## Calculated minimum optical phonon frequency and minimum direct gap of crystals of space group Fd-3m that contain oxygen

Below you will find 11 crystals of space group Fd-3m that contain oxygen, together with their minimum optical phonon frequency and minimum direct gap. These numbers were calculated using VASP 6.6.1 and PBEsol.

| crystal | min. optical phonon at Γ (cm⁻¹) | minimum direct gap (eV) |
|---|---|---|
| Y2Hf2O7 | 47.58 | 3.2 |
| CsAlO2 | −47.28 | 4.4 |
| KAlO2 | −177.99 | 2.9 |
| In2Ge2O7 | 57.27 | 1.4 |
| AgPO3 | −66.59 | 0.8 |
| Lu2Hf2O7 | 17.64 | 2.5 |
| V2Cd2O7 | −377.95 | 1.7 |
| Lu2Si2O7 | 43.42 | 5.2 |
| RbAlO2 | −143.02 | 3.4 |
| Al2Si2O7 | −186.13 | 4.2 |
| CO2 | −406.35 | 3.9 |

If you compare the minimum optical phonon frequency with the minimum direct gap, you will not find any clear pattern here. For KAlO2 −177.99 cm⁻¹, RbAlO2 −143.02 cm⁻¹, CsAlO2 −47.28 cm⁻¹, where a single element moves down its group, the minimum optical phonon frequency rises steadily from one crystal to the next.

The phonon frequencies are given in the table, and negative entries deserve a closer look. Each one stands for an imaginary frequency, and the presence of such a frequency means the structure is not stable in this form.